# Calculated lattice parameter b, lattice parameter a and minimum optical phonon frequency of crystals of space group Immm that contain germanium

The table lists the calculated lattice parameter b, lattice parameter a and minimum optical phonon frequency of 8 crystals of space group Immm that contain germanium, obtained with PET-OMat-S in UPET 0.3.1.

| crystal | b (Å) | a (Å) | min. optical phonon at Γ (cm⁻¹) |
|---|---|---|---|
| Ge2SnS3 | 5.588 | 3.93 | −127.3 |
| Si3GeO8 | 6.054 | 5.49 | 183.4 |
| ZrNiGe2 | 5.338 | 3.95 | −57.0 |
| ZrHfGe2 | 5.051 | 3.92 | 75.4 |
| PtGe2Te3 | 5.860 | 4.13 | −52.2 |
| Co2PtGe6 | 5.877 | 4.08 | 75.6 |
| ZrWGe2 | 4.983 | 3.51 | −77.1 |
| Y2Ni2Ge | 5.278 | 4.13 | 117.6 |

A larger lattice parameter a mostly goes with a higher minimum optical phonon frequency. One exception is ZrNiGe2, whose lattice parameter a (3.95 Å) is larger than that of ZrHfGe2 (3.92 Å) while its minimum optical phonon frequency (−57.0 cm⁻¹) is lower than that of ZrHfGe2 (75.4 cm⁻¹). Among these crystals, Si3GeO8 has the highest minimum optical phonon frequency, at 183.4 cm⁻¹, and Ge2SnS3 the lowest minimum optical phonon frequency, at −127.3 cm⁻¹. Imaginary frequencies are listed as negative values. Their presence shows that the structure is unstable in the given form.